# Table of band gaps for crystals of space group C2/m

The table lists the band gaps of 7 crystals of space group C2/m, calculated with revPBE in Quantum ESPRESSO 7.5. Relaxed structures from PBE served as input for the calculations reported here. Unlike the other columns, the mean atomic mass is determined by the composition alone and does not come from the calculations. Calculations of this kind do not show whether all of these crystals can be made. Some of them exist only on paper.

<table>
<tr><th>crystal</th><th>mean atomic mass (u)</th><th>band gap (eV)</th></tr>
<tr><td>MgSnO3</td><td>38.2</td><td>2.09</td></tr>
<tr><td>Ca4TeCI2</td><td>69.2</td><td>0.93</td></tr>
<tr><td>Ca4CSI2</td><td>57.3</td><td>0.93</td></tr>
<tr><td>CdSnO3</td><td>55.8</td><td>0.83</td></tr>
<tr><td>Bi4PClO4</td><td>96.6</td><td>0.52</td></tr>
<tr><td>Si2Sn</td><td>58.3</td><td>0.30</td></tr>
<tr><td>FeCo2Te4</td><td>97.7</td><td>0.00</td></tr>
</table>

At the upper end of the range of band gap lies MgSnO3 with 2.09 eV. At the lower end lies FeCo2Te4 with 0.00 eV. For most crystals in the table, a higher mean atomic mass is accompanied by a smaller band gap. An exception to this tendency is Ca4TeCI2: its mean atomic mass is higher than that of CdSnO3 (69.2 u against 55.8 u), yet its band gap is larger (0.93 eV against 0.83 eV). Of the crystals listed, 3 contain oxygen. Their mean band gap is 1.15 eV, against 0.54 eV for the remaining entries.